### Calculated distance to the site's neighbours, density of states near the Fermi level, change in volume per atom and substitution energy of phosphorus-doped crystals

Calculations with PBEsol in the unnamed plane-wave code were carried out for 13 phosphorus-doped crystals, and the resulting distance to the site's neighbours, density of states near the Fermi level, change in volume per atom and substitution energy are tabulated below.

```
crystal   crystal structure                     defect  mean distance to neighbours (Å)  DOS within 0.4 eV of the Fermi level (states/eV per atom)  change in volume (%)  substitution energy (eV)
Si3Sn                    Cm  P-doped, cell of 24 atoms                             2.49                                                      0.195                -1.118                     -0.09
ZrN               rock salt  P-doped, cell of 32 atoms                             2.43                                                      0.318                 3.269                      3.25
HfTa4C5                C2/m  P-doped, cell of 30 atoms                             2.42                                                      0.295                 2.951                      1.60
Sc3InO                Pm-3m  P-doped, cell of 35 atoms                             2.39                                                      0.663                 4.149                      4.18
NbN                 WC type  P-doped, cell of 36 atoms                             2.34                                                      0.143                 2.695                      2.85
TaN                 WC type  P-doped, cell of 36 atoms                             2.33                                                      0.067                 2.667                      3.08
BaCu6As2             P4/mmm  P-doped, cell of 36 atoms                             2.33                                                      0.300                -0.656                     -0.25
TiV3O8                 Cmmm  P-doped, cell of 24 atoms                             2.31                                                      0.380                12.134                      5.66
Si2GeC                 P3m1  P-doped, cell of 36 atoms                             2.24                                                      0.240                -0.767                     -0.77
Ti2AlN             P6_3/mmc  P-doped, cell of 32 atoms                             2.24                                                      0.453                 3.613                      3.54
Si3C                   Imm2  P-doped, cell of 32 atoms                             1.93                                                      0.167                -0.187                      0.92
YC2                  I4/mmm  P-doped, cell of 24 atoms                             1.69                                                      0.255                 2.667                      0.40
RuO3                 P6_322  P-doped, cell of 24 atoms                             1.61                                                      0.495                 3.474                     -2.10
```

At one end of the range lies P-doped TiV3O8, whose change in volume per atom of 12.134 % is the largest in the table. At the other end lies P-doped Si3Sn, with -1.118 %. If the crystals are compared pairwise, the one with the larger change in volume per atom mostly also has the higher density of states near the Fermi level.

If P-doped NbN is compared with P-doped BaCu6As2, the tendency is seen to be reversed. The change in volume per atom of P-doped NbN (2.695 %) is larger than that of P-doped BaCu6As2 (-0.656 %), whereas its density of states near the Fermi level (0.143 states/eV per atom) is lower than that of P-doped BaCu6As2 (0.300 states/eV per atom). A further exception is given by P-doped TaN and P-doped Si2GeC: P-doped TaN has the larger change in volume per atom (2.667 % against -0.767 %), yet its density of states near the Fermi level of 0.067 states/eV per atom is lower than the 0.240 states/eV per atom found for P-doped Si2GeC. If the crystals that contain oxygen are taken separately, 3 in number, their mean change in volume per atom is found to be 6.586 %, compared with 1.513 % for the remainder. The defects are neutral, and their energies are given for atoms exchanged with the pure elements.